Mean nearest-neighbour distance, density and band gap of crystals of space group P-4m2 that contain selenium

For 8 crystals of space group P-4m2 that contain selenium, the mean nearest-neighbour distance, density and band gap were calculated with PBEsol in VASP. The results are listed in the table below. Unlike the calculated properties, the mean atomic mass requires nothing beyond the formula.

| crystal | mean nearest-neighbour distance (Å) | density (g/cm³) | mean atomic mass (u) | band gap (eV) |
|---|---|---|---|---|
| Ca2SeS | 2.74 | 2.46 | 48 | 2.99 |
| AlCuSe2 | 2.39 | 4.84 | 62 | 0.68 |
| Cd6SeS5 | 2.54 | 4.99 | 76 | 0.86 |
| In3AgSe2N2 | 2.34 | 6.43 | 80 | 0.00 |
| GaAgSe2 | 2.48 | 5.73 | 84 | 0.00 |
| ZrHfSe4 | 2.66 | 7.02 | 98 | 0.16 |
| YTaSe4 | 2.68 | 6.86 | 98 | 0.00 |
| ZnPbSe2 | 2.59 | 6.05 | 108 | 0.36 |

In most of the table, where the band gap is larger, the density is lower. ZrHfSe4 and In3AgSe2N2 run against this tendency. Although the band gap of ZrHfSe4 is larger, 0.16 eV as against 0.00 eV, its density (7.02 g/cm³) is higher than that of In3AgSe2N2 (6.43 g/cm³).